This table presents the elastic constant C33, elastic constant C13, minimum direct gap and Debye temperature of 6 crystals that contain gallium. The values were computed with PBE using VASP.

```
crystal   structure  C33 (GPa)  C13 (GPa)  minimum direct gap (eV)  elastic Debye temperature (K)
Sc3GaN4        R-3m        410       89.4                      1.6                            713
AlGa2N3       I-4m2        259      136.8                      2.2                            678
LaYGa2O6      P-3m1        216      130.0                      2.7                            442
AlGa4As5        R3m        131       28.0                      0.4                            335
GaBiO3     P6_3/mmc        197      132.5                      1.8                            332
GaCuPCl         R3m         93       26.5                      1.3                            322
```

Among the crystals in the table, LaYGa2O6 has the largest minimum direct gap, at 2.7 eV, while AlGa4As5 has the smallest, at 0.4 eV. A higher elastic constant C13 is usually accompanied by a larger minimum direct gap in this table. Not every pair follows the trend. AlGa2N3, whose elastic constant C13 is higher than that of LaYGa2O6 (136.8 GPa versus 130.0 GPa), has a minimum direct gap of 2.2 eV, which is smaller than the 2.7 eV found for LaYGa2O6.